Here you find 6 crystals that contain sulfur with their effective electron mass, maximum zone-centre phonon frequency without LO shift and basal-plane lattice thermal conductivity at 300 K, each calculated with PBEsol in VASP 6.6.1.

| crystal | electron mass (mₑ) | max. phonon at Γ, no LO shift (cm⁻¹) | basal-plane lattice thermal conductivity at 300 K (W/(m K)) |
|---|---|---|---|
| RbBiS2 (R-3m) | 0.23 | 250 | 2 |
| Na6SeS2 (I4/mmm) | 0.26 | 257 | 4 |
| Cd2HgS3 (I-4m2) | 0.06 | 282 | 3 |
| NaS (P6_3/mmc) | 0.49 | 441 | 2 |
| ZnAgPS4 (I-4) | 0.36 | 526 | 2 |
| Zr2SN2 (P-3m1) | 0.42 | 593 | 19 |

The effective electron mass ranges from 0.06 mₑ for Cd2HgS3 up to 0.49 mₑ for NaS. In general, a higher maximum zone-centre phonon frequency without LO shift goes with a larger effective electron mass in this table. Cd2HgS3 does not fit this tendency: its maximum zone-centre phonon frequency without LO shift is higher than that of RbBiS2 (282 cm⁻¹ against 250 cm⁻¹), yet its effective electron mass is smaller, 0.06 mₑ against 0.23 mₑ.